# Computed density and volume per atom, crystals of three elements

The table lists the density and volume per atom of 9 crystals of three elements, calculated with vdW-DF3-opt2 in Quantum ESPRESSO.

```
crystal	structure	density (g/cm³)	volume per atom (Å³)
B2AsN	P-4m2	4.77	9.6
ScAlO3	R3c	4.03	9.9
IrRu3O8	Immm	8.18	10.5
Al4P3N	Pm-3m	3.08	14.5
AgAu2Sn	P4/mmm	13.39	19.2
KNbS3	cubic perovskite	3.35	22.6
AlInP2	Pmn2_1	3.65	23.2
CaSnSe2	P4/mmm	4.98	26.4
SnTeSe	P1	6.42	28.0
```

The density gives no clear guide to the volume per atom here. Density in g/cm³ = 1.6605 × (mean atomic mass in u) / (volume per atom in Å³).